The table below lists substitution energy and gap between filled and empty levels for 7 phosphorus-doped crystals that contain nitrogen. All values are calculated, using PBE in Quantum ESPRESSO 7.5.

| crystal | crystal structure | defect | substitution energy (eV) | gap between filled and empty levels (eV) |
|---|---|---|---|---|
| GaInN2 | P3m1 | P-doped, cell of 36 atoms | 1.550 | 0.000 |
| In4AsN3 | P-43m | P-doped, cell of 32 atoms | -0.843 | 0.000 |
| Ta3Al3N8 | R-3m | P-doped, cell of 28 atoms | 3.107 | 0.296 |
| Al2GaN3 | P3m1 | P-doped, cell of 48 atoms | 3.164 | 1.701 |
| GaAlN2 | P-4m2 | P-doped, cell of 32 atoms | 2.653 | 1.772 |
| AlN | wurtzite | P-doped, cell of 36 atoms | 3.930 | 3.052 |
| BN | wurtzite | P-doped, cell of 36 atoms | 6.299 | 4.246 |

If you sort by substitution energy, the gap between filled and empty levels mostly rises along with it. A higher substitution energy tends to mean a larger gap between filled and empty levels. It doesn't hold for every pair. P-doped Ta3Al3N8 has a substitution energy of 3.107 eV and P-doped GaAlN2 one of 2.653 eV. Still, the gap between filled and empty levels of P-doped Ta3Al3N8 (0.296 eV) is smaller than that of P-doped GaAlN2 (1.772 eV).

The defect energies assume neutral defects. Atoms are exchanged with the pure elements.